## Computed effective hole mass, refractive index and effective electron mass for a set of crystals of two elements

We begin with a table of 6 crystals of two elements and their effective hole mass, refractive index and effective electron mass. The values come from calculations with LDA, carried out in Quantum ESPRESSO. The crystal structures were relaxed beforehand with PBE+D3(BJ), a different method from the one used for these values.

| crystal | hole mass (mₑ) | long-wavelength refractive index | electron mass (mₑ) |
|---|---|---|---|
| AuBr (P4_2/ncm) | 0.65 | 2.58 | 0.692 |
| AuI (P4_2/ncm) | 0.47 | 2.83 | 0.480 |
| HfS2 (CdI2 type) | 0.65 | 3.12 | 0.530 |
| WS2 (P6_3/mmc) | 0.63 | 3.45 | 0.485 |
| MoS2 (P6_3/mmc) | 0.70 | 3.60 | 0.559 |
| MoSe2 (P6_3/mmc) | 0.91 | 3.81 | 0.511 |

The refractive index of MoSe2, 3.81, is the highest in the table, while that of AuBr, 2.58, is the lowest. If we compare the refractive index with the effective hole mass, we see a general tendency for a higher refractive index to come with a larger effective hole mass. WS2 and AuBr are one example that goes against this tendency. WS2 has the higher refractive index (3.45 against 2.58), but its effective hole mass is smaller: 0.63 mₑ against 0.65 mₑ.